**Computed density and mean nearest-neighbour distance of crystals of space group R3m**

For 9 crystals of space group R3m, the density and mean nearest-neighbour distance given here come from PET-OMat-S+D3(BJ) calculations run in UPET. The mean atomic mass needs no calculation of the crystal and is derived from the formula alone.

```
crystal      density (g/cm³)  mean nearest-neighbour distance (Å)  mean atomic mass (u)
Bi2Sb2Te3S3             6.62                                 2.86                 114.0
SbAsTeSe2               6.16                                 2.78                  96.4
In4CdAs4S               5.36                                 2.60                  90.3
VBiC2                   7.27                                 2.01                  71.0
KLaBrN                  4.53                                 2.77                  68.0
Zn5TeSe2S2              5.01                                 2.40                  67.7
Al4TeSe2S               3.54                                 2.47                  53.2
Zn2NCl                  4.51                                 2.05                  45.1
Sc3AlInN5               5.27                                 2.20                  34.7
```

The mean nearest-neighbour distance ranges from 2.01 Å for VBiC2 to 2.86 Å for Bi2Sb2Te3S3. In general, the mean atomic mass is higher where the mean nearest-neighbour distance is larger. Al4TeSe2S and VBiC2 go against this tendency: Al4TeSe2S has the larger mean nearest-neighbour distance (2.47 Å against 2.01 Å), yet its mean atomic mass is lower (53.2 u against 71.0 u).